Below are birefringence, formation energy and density of 15 crystals that contain oxygen. All values come from PBEsol calculations in VASP.

```
crystal               birefringence, extraordinary less ordinary index  formation energy (eV/atom)  density (g/cm³)
Sr2ZrHfO6 (I4/m)                                                0.0350                      -3.456             6.61
Ba2ZrPbO6 (I4/m)                                                0.0258                      -2.633             7.40
BaTeO4 (I4_1/a)                                                 0.0086                      -1.817             5.47
Sr2HfSnO6 (P4/m)                                                0.0077                      -2.928             7.05
Rb2KTaO8 (I-42m)                                                0.0003                      -1.511             4.49
Ca2AlSbO6 (Fm-3m)                                               0.0000                      -2.601             4.80
KGaGeO4 (P6_3)                                                 -0.0159                      -1.909             3.68
Sr2ScTaO6 (R-3)                                                -0.0221                      -3.316             6.34
Mg2HfTiO6 (I4mm)                                               -0.0251                      -2.887             4.75
Ba2LaSbO6 (R-3)                                                -0.0292                      -2.721             6.55
Li2TiSiO5 (P4/nmm)                                             -0.0623                      -2.812             3.10
ScAl3O6 (P-3m1)                                                -0.0748                      -3.185             3.79
Ba2SrCaNb2O9 (P-3m1)                                           -0.1134                      -2.965             5.36
Sc2O3 (R-3)                                                    -0.1441                      -3.575             3.75
BaCaC2O6 (R-3m)                                                -0.2023                      -2.341             3.56
```

Crystals with a higher density mostly have a higher birefringence. Ba2SrCaNb2O9 departs from this. Its density is higher than that of KGaGeO4 (5.36 g/cm³ against 3.68 g/cm³), yet its birefringence is lower (-0.1134 against -0.0159).

Not all of these crystals are necessarily possible to make. Calculations like these do not decide this, and some exist only on paper.